Volume per atom and density of crystals of the Cu3Au type that contain tungsten

Calculated values, PBEsol in VASP: volume per atom and density for 11 crystals of the Cu3Au type that contain tungsten, one row per crystal. I took the mean atomic mass from the formula, not from the calculations.

| crystal | volume per atom (Å³) | mean atomic mass (u) | density (g/cm³) |
|---|---|---|---|
| Zn3W | 13.81 | 95.0 | 11.420 |
| Fe3W | 11.38 | 87.8 | 12.820 |
| Co3W | 11.18 | 90.2 | 13.391 |
| Ru3W | 13.91 | 121.8 | 14.530 |
| NbW3 | 16.50 | 161.1 | 16.213 |
| W3Mo | 15.90 | 161.9 | 16.905 |
| AgW3 | 15.65 | 164.8 | 17.486 |
| NiW3 | 14.42 | 152.6 | 17.570 |
| TaW3 | 16.54 | 183.1 | 18.386 |
| PtW3 | 15.41 | 186.7 | 20.115 |
| Ir3W | 14.37 | 190.1 | 21.973 |

The volume per atom runs from 11.18 Å³ for Co3W up to 16.54 Å³ for TaW3. Crystals with a higher mean atomic mass mostly have a larger volume per atom as well, though not in every case. Ir3W and NbW3 do not fit the trend: mean atomic mass 190.1 u against 161.1 u, yet volume per atom 14.37 Å³ against 16.50 Å³, so the volume per atom of Ir3W is smaller.